For 16 films with (001) faces, mean nearest-neighbour distance and surface energy were computed at the SevenNet-0 level with SevenNet 0.13.0, as listed below.

<table>
<tr><th>crystal</th><th>crystal structure</th><th>film</th><th>mean nearest-neighbour distance (Å)</th><th>surface energy (J/m²)</th></tr>
<tr><td>Nb(001)</td><td>bcc</td><td>9.9 Å</td><td>2.8201</td><td>2.65</td></tr>
<tr><td>Co(001)</td><td>Fd-3m</td><td>5.9 Å</td><td>2.3403</td><td>2.29</td></tr>
<tr><td>TiO2(001)</td><td>rutile</td><td>4.5 Å</td><td>1.8848</td><td>1.80</td></tr>
<tr><td>ZrSi2(001)</td><td>Cmcm</td><td>9.1 Å</td><td>2.5403</td><td>1.69</td></tr>
<tr><td>Hf2TiC3(001)</td><td>I4/mmm</td><td>13.5 Å</td><td>2.1995</td><td>1.68</td></tr>
<tr><td>Mg2MnB6(001)</td><td>C2/m</td><td>12.3 Å</td><td>1.8899</td><td>1.62</td></tr>
<tr><td>TiN(001)</td><td>rock salt</td><td>6.3 Å</td><td>2.0836</td><td>1.42</td></tr>
<tr><td>HfO2(001)</td><td>I4_1/amd</td><td>7.8 Å</td><td>2.0710</td><td>1.26</td></tr>
<tr><td>TiSi2(001)</td><td>Fddd</td><td>10.7 Å</td><td>2.5371</td><td>1.24</td></tr>
<tr><td>ScN(001)</td><td>rock salt</td><td>8.9 Å</td><td>2.1700</td><td>1.12</td></tr>
<tr><td>MgSnO3(001)</td><td>C2/m</td><td>12.0 Å</td><td>1.9803</td><td>0.82</td></tr>
<tr><td>Sr2VO4(001)</td><td>I4/mmm</td><td>12.8 Å</td><td>2.1291</td><td>0.60</td></tr>
<tr><td>ZnSnO3(001)</td><td>C2/m</td><td>12.0 Å</td><td>1.9748</td><td>0.55</td></tr>
<tr><td>Mg2Ag(001)</td><td>I4/mmm</td><td>20.2 Å</td><td>2.8752</td><td>0.46</td></tr>
<tr><td>BiAsO4(001)</td><td>I4_1/a</td><td>8.7 Å</td><td>1.8460</td><td>0.44</td></tr>
<tr><td>NiBi2(001)</td><td>C2/m</td><td>16.4 Å</td><td>2.6837</td><td>0.19</td></tr>
</table>

The mean nearest-neighbour distance ranges from 1.8460 Å for BiAsO4(001) to 2.8752 Å for Mg2Ag(001). Sorting by mean nearest-neighbour distance gives no recognizable pattern in surface energy.